Calculated Poisson's ratio and minimum optical phonon frequency for crystals of three elements

The table lists 12 crystals of three elements with their Poisson's ratio and minimum optical phonon frequency. All values were calculated with MACE-MPA-0 in MACE.

```
crystal	structure	Poisson's ratio	min. optical phonon at Γ (cm⁻¹)
NbAlTe2	P-3m1	0.181	89
CaZrSi2	Amm2	0.213	148
ScPO4	Cmmm	0.251	72
SrZrO3	cubic perovskite	0.264	-82
Al2CO	P-4m2	0.273	282
Y3NbO7	Cmcm	0.275	-102
CrCoSn2	P2/m	0.280	39
CaRu2O6	P-31m	0.308	104
Zr3Ge3N8	R3	0.321	87
AlCuRh	P3m1	0.323	91
MgZn4O5	R-3m	0.323	75
HfMoN2	P-6	0.388	70
```

Of all entries, HfMoN2 has the highest Poisson's ratio (0.388). At the other end stands NbAlTe2, with 0.181. For these crystals, the Poisson's ratio and the minimum optical phonon frequency appear to be unrelated. Compare Al2CO and Y3NbO7. Their Poisson's ratio is nearly the same, 0.273 and 0.275. Their minimum optical phonon frequency, however, differs clearly: 282 cm⁻¹ and -102 cm⁻¹. Some frequencies in the table are listed as negative. These are imaginary frequencies by convention. They show that the structure is not stable in this form.